Calculations with WC in SIESTA 5.4.2 were carried out for 6 point defects in crystals that contain nitrogen. The resulting substitution energy, distance to the site's neighbours and gap between filled and empty levels are summarized in the table.

| crystal | crystal structure | defect | substitution energy (eV) | mean distance to neighbours (Å) | gap between filled and empty levels (eV) |
|---|---|---|---|---|---|
| Sr2NCl | R-3m | O-doped, +1% biaxial strain in the (0001) plane, cell of 28 atoms | -2.5 | 2.64 | 0.0 |
| InN | zinc blende | Si-doped, cell of 32 atoms | 3.2 | 2.49 | 0.0 |
| GaN | zinc blende | Sb-doped, cell of 32 atoms | 4.7 | 2.24 | 0.7 |
| ZrBrN | – | C-doped, sheet, cell of 24 atoms | 4.6 | 2.17 | 0.0 |
| NaCNO | R3m | P-doped, cell of 32 atoms | 2.4 | 1.61 | 3.4 |
| H4NF | P6_3mc | C-doped, cell of 36 atoms | 5.3 | 1.23 | 1.7 |

An inverse relation between distance to the site's neighbours and gap between filled and empty levels is seen: the crystals with a larger distance to the site's neighbours mostly show a smaller gap between filled and empty levels. The tendency does not hold for Sb-doped GaN and C-doped ZrBrN. With a distance to the site's neighbours of 2.24 Å, Sb-doped GaN exceeds C-doped ZrBrN (2.17 Å), but its gap between filled and empty levels, 0.7 eV, is larger than that of C-doped ZrBrN, 0.0 eV. Only neutral defects are considered, with energies referred to the pure elements as the source and sink of atoms.